## Crystals of space group P3m1 that contain sulfur: elastic constant C44 and lattice parameter a

The following table brings together 13 crystals of space group P3m1 that contain sulfur, with elastic constant C44 and lattice parameter a for each, as calculated with SevenNet-l3i5 in the program SevenNet.

```
crystal     C44 (GPa)  a (Å)
NaAlS2            7.7  3.875
Hg3SeS2          11.3  4.309
BeCd5Se3S3       11.3  4.171
Cd2HgSeS2        12.8  4.282
MgHg2SeS2        12.9  4.238
MgHg2S3          13.1  4.181
LaLuSO2          13.2  3.957
MgCd2S3          13.8  4.146
Mg2SeS           15.8  4.141
Be2Hg2SeS3       19.0  3.861
MgZn2S3          20.8  3.909
Zn4SeS3          23.0  3.902
BaTiS3           27.5  4.357
```

No consistent relation between the elastic constant C44 and the lattice parameter a emerges from these values. At one end of the range stands BaTiS3, whose elastic constant C44 of 27.5 GPa is the highest here. At the other end is NaAlS2, with 7.7 GPa.